For 12 crystals that contain cobalt, density of states near the Fermi level and degree of spin polarisation near the Fermi level were computed using LDA in GPAW, and the results are collected below. Before these calculations, all structures had been relaxed using PBEsol.

```
crystal,DOS within 0.2 eV of the Fermi level (states/eV per atom),degree of spin polarisation (%)
Co2NiRu (P4/mmm),1.54,1
VCo2Ge (Heusler),1.40,9
CoMoGe (P-62m),1.38,10
AlCo3 (Fm-3m),1.34,65
Fe2CoPt (Pmmm),1.25,28
FeCo2NiB2 (Cm),1.11,43
CoPd (R-3m),1.11,73
Co5Pd2 (C2/m),1.07,67
CoPt (R-3m),1.06,62
Co3Ge2 (P-6m2),1.05,33
Co2Pd (CdI2 type),0.86,58
Mn2CoGe (F-43m),0.85,93
```

At 93 %, the degree of spin polarisation near the Fermi level of Mn2CoGe is the highest in the set, while Co2NiRu sits at the bottom with 1 %. The density of states near the Fermi level mostly runs against the degree of spin polarisation near the Fermi level here, with some exceptions. AlCo3 and Co3Ge2 go against this: AlCo3 has the higher degree of spin polarisation near the Fermi level (65 % against 33 %), yet its density of states near the Fermi level is higher, 1.34 states/eV per atom against 1.05 states/eV per atom. Splitting the table, the 3 crystals that contain palladium give a mean degree of spin polarisation near the Fermi level of 66 %, and the remaining ones 38 %.